The numbers below are calculated, not measured: maximum atomic spin moment and maximum shift of a host atom for 10 point defects in crystals that contain sulfur, obtained with PBEsol in the unnamed plane-wave code.

\begin{tabular}{lrrrr}
\hline
crystal & crystal structure & defect & max. spin moment of an atom (μB) & max. shift of a host atom (Å) \\
\hline
LiHS & Ama2 & Li vacancy, cell of 47 atoms & 0.08 & 1.66 \\
Li3PSe2S2 & C2 & Li vacancy (site 1 of 2), cell of 31 atoms & 0.17 & 0.63 \\
GaMo4S8 & F-43m & Ga-on-S antisite (4-fold site), cell of 26 atoms & 0.00 & 0.35 \\
Mg2SeS & P-4m2 & Mg vacancy, cell of 31 atoms & 0.28 & 0.32 \\
PbS & rock salt & S-on-Pb antisite, cell of 32 atoms & 0.39 & 0.30 \\
Na4SeSO8 & F222 & Na vacancy (site 2 of 2), cell of 27 atoms & 0.11 & 0.20 \\
MgCdSeS & P3m1 & Mg vacancy, cell of 35 atoms & 0.23 & 0.14 \\
FeS2 & Pnnm & Fe vacancy, cell of 47 atoms & 0.36 & 0.07 \\
NdS & rock salt & Nd vacancy, cell of 31 atoms & 3.30 & 0.02 \\
GdS & rock salt & Gd vacancy, cell of 31 atoms & 6.78 & 0.01 \\
\hline
\end{tabular}

- The maximum shift of a host atom ranges from 0.01 Å for the Gd vacancy in GdS up to 1.66 Å for the Li vacancy in LiHS.
- On the whole, maximum atomic spin moment and maximum shift of a host atom move in opposite directions here. Where the maximum atomic spin moment is larger, the maximum shift of a host atom is usually smaller.
- The Mg vacancy in Mg2SeS and the Na vacancy in Na4SeSO8 go against the trend. The maximum atomic spin moment is larger for the Mg vacancy in Mg2SeS (0.28 μB versus 0.11 μB), but the maximum shift of a host atom of the Mg vacancy in Mg2SeS (0.32 Å) is larger than that of the Na vacancy in Na4SeSO8 (0.20 Å).